# Table of defect formation energy, maximum shift of a host atom and outward shift of the neighbours for germanium vacancies in crystals that contain tin

This entry recorded the defect formation energy, maximum shift of a host atom and outward shift of the neighbours of 9 germanium vacancies in crystals that contain tin. All values were calculated at the PET-OMAD-S level with UPET.

| crystal | crystal structure | defect | defect formation energy (eV) | max. shift of a host atom (Å) | mean outward shift of neighbours (Å) |
|---|---|---|---|---|---|
| Ge3Sn3N8 | Imm2 | Ge vacancy (6-fold site), cell of 27 atoms | 5.691 | 0.86 | 0.48 |
| Si4Ge5Sn | I-4 | Ge vacancy (next to 4 Si), cell of 39 atoms | 2.907 | 0.55 | -0.53 |
| Si4GeSn | P-1 | Ge vacancy, cell of 35 atoms | 2.366 | 0.59 | -0.39 |
| Ge7Sn | I-42m | Ge vacancy (site 3 of 3), cell of 31 atoms | 1.927 | 0.47 | -0.46 |
| Si6GeSn | Pm | Ge vacancy, cell of 31 atoms | 1.817 | 1.27 | -0.44 |
| Ge3Sn | P6_3mc | Ge vacancy (next to 3 Ge and 1 Sn), cell of 31 atoms | 1.690 | 2.05 | -0.52 |
| GeSn | P3m1 | Ge vacancy (site 3 of 4), cell of 31 atoms | 1.546 | 0.88 | -0.42 |
| SiGe3Sn4 | Pm | Ge vacancy (site 3 of 3), cell of 31 atoms | 1.434 | 0.71 | -0.51 |
| SiGeSn | P3m1 | Ge vacancy (next to 4 Sn), cell of 23 atoms | 1.106 | 0.44 | -0.43 |

The Ge vacancy in Ge3Sn3N8 showed the highest defect formation energy in the table (5.691 eV), while the lowest defect formation energy, 1.106 eV, was found for the Ge vacancy in SiGeSn. Sorting the crystals by defect formation energy left their values of outward shift of the neighbours without any clear pattern.